The minimum direct gaps of 13 crystals of space group C2/m are given below. These values come from calculations with r2SCAN+D3(BJ) in GPAW 26.7.0. The calculations do not produce the mean atomic mass. That value is fixed by the composition of each crystal.

\begin{tabular}{lrr}
\hline
crystal & mean atomic mass (u) & minimum direct gap (eV) \\
\hline
SiBr3 & 66.95 & 4.531 \\
SnH4N2F2 & 20.97 & 3.891 \\
Mo2SeS3 & 61.18 & 1.612 \\
BiS2 & 91.03 & 1.551 \\
HfSn3S8 & 65.92 & 1.434 \\
BiSe2 & 122.31 & 1.008 \\
In4Se3S & 91.03 & 0.963 \\
Zr2Sn3Se10 & 88.55 & 0.831 \\
ZrHfSe4 & 97.60 & 0.685 \\
As2Te3 & 106.53 & 0.649 \\
BiTe2 & 154.73 & 0.520 \\
Hf4TiSe10 & 103.44 & 0.329 \\
Hf2TiSe6 & 97.63 & 0.262 \\
\hline
\end{tabular}

The minimum direct gap ranges from 0.262 eV for Hf2TiSe6 to 4.531 eV for SiBr3. So SiBr3 has the largest value, and Hf2TiSe6 has the smallest. There is a general trend between the mean atomic mass and the minimum direct gap. It is not strict, but a higher mean atomic mass mostly means a smaller minimum direct gap. BiSe2 and ZrHfSe4 run against this tendency. Although BiSe2 has the higher mean atomic mass (122.31 u, compared with 97.60 u for ZrHfSe4), its minimum direct gap of 1.008 eV is larger than the 0.685 eV of ZrHfSe4. Some crystals here contain selenium, namely 7 of them. Their minimum direct gap averages 0.813 eV. The rest average 2.096 eV.